Table of change in volume per atom and distance to the site's neighbours for point defects in crystals that contain silicon

This table collects the calculated change in volume per atom and distance to the site's neighbours of 14 point defects in crystals that contain silicon. All values come from SevenNet-l3i5 calculations carried out in SevenNet.

| crystal | crystal structure | defect | change in volume (%) | mean distance to neighbours (Å) |
|---|---|---|---|---|
| NiSi | Pnma | 25% Au | 10.4 | 2.684 |
| BeSiN2 | I-42d | S-doped, cell of 32 atoms | 4.4 | 2.052 |
| NiRuSiGe | P2_1 | 12.5% Au | 2.3 | 2.827 |
| Si3Sn3N8 | P-6 | Ga-doped, cell of 28 atoms | 2.1 | 1.945 |
| RuSi | CsCl type | Sb-doped, cell of 32 atoms | 2.0 | 2.638 |
| CaAl2Si2 | P-3m1 | 16.7% Ga | 1.5 | 2.566 |
| VSi3C4 | P3m1 | B-doped, cell of 32 atoms | 1.3 | 1.997 |
| Si2Ge2SnC | P3m1 | 25% Ga | 0.8 | 2.453 |
| Si3GeSn4 | Pm | 6.25% Sb | 0.2 | 2.688 |
| SiGe | Cm | P-doped, cell of 30 atoms | 0.1 | 2.419 |
| MgZnSiO4 | Imma | Cu-doped, cell of 28 atoms | -0.2 | 2.115 |
| SiC | R3m | 12.5% N | -0.7 | 1.901 |
| Si3Sn | P-4m2 | Ga-doped, cell of 32 atoms | -1.2 | 2.466 |
| Zr4Co7Si6 | Im-3m | W-doped, cell of 34 atoms | -1.8 | 2.682 |

Judged from this table, distance to the site's neighbours and change in volume per atom are not related in any obvious manner. The largest change in volume per atom in the table belongs to NiSi with 25% Au, at 10.4 %, and the smallest to W-doped Zr4Co7Si6, at -1.8 %. Compare NiSi with 25% Au and Si3GeSn4 with 6.25% Sb: the distance to the site's neighbours differs little (2.684 Å against 2.688 Å), while the change in volume per atom differs markedly (10.4 % against 0.2 %).